For 8 crystals of space group P4/mmm, the density and mean nearest-neighbour distance were calculated with LDA using GPAW 26.7.0, and the results are collected below. Unlike the calculated columns, the mean atomic mass comes from the formula.

```
crystal    density (g/cm³)  mean nearest-neighbour distance (Å)  mean atomic mass (u)
Mg2AgAu              8.751                               2.7932                    88
CsMg4As2P            3.464                               2.7425                    51
Ga2CoRu             10.181                               2.4964                    75
ZnCo2Si              8.351                               2.3539                    53
ZrHfC2               9.991                               2.3020                    73
CoNiC2               7.883                               2.1201                    35
Mg3ZnO4              4.617                               2.0772                    25
MgO                  2.176                               1.9644                    20
```

Values of mean nearest-neighbour distance range from 1.9644 Å for MgO to 2.7932 Å for Mg2AgAu. In most cases, the larger the mean nearest-neighbour distance, the higher the mean atomic mass. CsMg4As2P runs against this trend: its mean nearest-neighbour distance is larger than that of ZrHfC2 (2.7425 Å against 2.3020 Å), yet its mean atomic mass is lower (51 u against 73 u).